## Crystals that contain manganese and their elastic constant C12, longitudinal speed of sound and formation energy

In this section I turn to 18 crystals that contain manganese. Their elastic constant C12, longitudinal speed of sound and formation energy, as listed below, come from calculations with PBEsol that I carried out in GPAW.

| crystal | C12 (GPa) | longitudinal speed of sound (km/s) | formation energy (eV/atom) |
|---|---|---|---|
| CaMnF6 (Fm-3m) | 14.8 | 6.10 | −2.93 |
| Rb2MnF6 (Fm-3m) | 13.9 | 2.93 | −2.69 |
| CsMnF3 (cubic perovskite) | 50.1 | 4.69 | −2.46 |
| KMnF3 (cubic perovskite) | 43.6 | 5.64 | −2.46 |
| Cs2MnHgF6 (Fm-3m) | 8.8 | 2.31 | −2.35 |
| KLiMnS2 (I-4m2) | 13.0 | 4.32 | −0.99 |
| MnInCl3 (R3m) | 25.6 | 3.82 | −0.91 |
| MnInBr3 (R3m) | 21.2 | 3.07 | −0.72 |
| KMnAgS2 (I-4m2) | 21.8 | 3.58 | −0.59 |
| MnPt (P4/mmm) | 71.2 | 4.38 | −0.35 |
| MnCo2Ge (Heusler) | 186.7 | 6.40 | −0.26 |
| MnGaCo2 (Heusler) | 194.1 | 6.25 | −0.23 |
| MnNi3 (Cu3Au type) | 162.9 | 6.27 | −0.08 |
| Mn3Ge (Pm-3n) | 177.3 | 6.37 | −0.07 |
| MnRh (CsCl type) | 164.2 | 5.85 | −0.06 |
| MnZn2Au (P4/mmm) | 78.1 | 4.20 | −0.05 |
| Mn3InC (Pm-3m) | 118.5 | 6.74 | −0.02 |
| KMnH3 (cubic perovskite) | 28.4 | 5.84 | 0.03 |

Of the crystals in the table, MnGaCo2 has the highest elastic constant C12, 194.1 GPa, and Cs2MnHgF6 the lowest, 8.8 GPa. I find that elastic constant C12 and longitudinal speed of sound tend to rise together: where the elastic constant C12 is higher, the longitudinal speed of sound is usually higher as well. A counterexample: MnZn2Au (elastic constant C12 78.1 GPa, longitudinal speed of sound 4.20 km/s) and CaMnF6 (elastic constant C12 14.8 GPa, longitudinal speed of sound 6.10 km/s). The elastic constant C12 of MnZn2Au is higher, yet its longitudinal speed of sound is lower.